### Net spin moment per atom and mean nearest-neighbour distance of films with (0001) faces that contain cobalt

PBE calculations in Quantum ESPRESSO give the net spin moment per atom and mean nearest-neighbour distance of the 10 films with (0001) faces that contain cobalt listed here.

| crystal | crystal structure | film | net moment per atom (μB) | mean nearest-neighbour distance (Å) |
|---|---|---|---|---|
| Fe3Co2(0001) | – | 8 Å, Co at the surface | 2.32 | 2.3651 |
| Fe3CoNi(0001) | – | 8 Å, Ni at the surface | 2.12 | 2.3828 |
| Fe3CoPd(0001) | – | 8 Å, Pd at the surface | 2.09 | 2.4393 |
| Fe3CoPt(0001) | – | 8 Å, Pt at the surface | 2.12 | 2.4450 |
| Co(0001) | hcp | 6.0 Å | 1.73 | 2.4532 |
| FeCo2(0001) | P-3m1 | 12.3 Å | 1.98 | 2.4911 |
| FeCoPt(0001) | – | 12 Å, Pt at the surface | 1.57 | 2.4967 |
| MgCoCu(0001) | – | 13 Å, Mg at the surface | 0.51 | 2.5201 |
| CoCuAg(0001) | – | 13 Å, Ag at the surface | 0.56 | 2.5201 |
| CoCu2(0001) | – | 13 Å, Cu at the surface | 0.54 | 2.5201 |

Net spin moment per atom and mean nearest-neighbour distance tend to move in opposite directions, a larger net spin moment per atom mostly paired with a smaller mean nearest-neighbour distance. Compare Fe3CoPt(0001) with Fe3CoPd(0001): net spin moment per atom 2.12 μB against 2.09 μB, mean nearest-neighbour distance 2.4450 Å against 2.4393 Å. The net spin moment per atom of Fe3CoPt(0001) is larger, and still its mean nearest-neighbour distance is larger.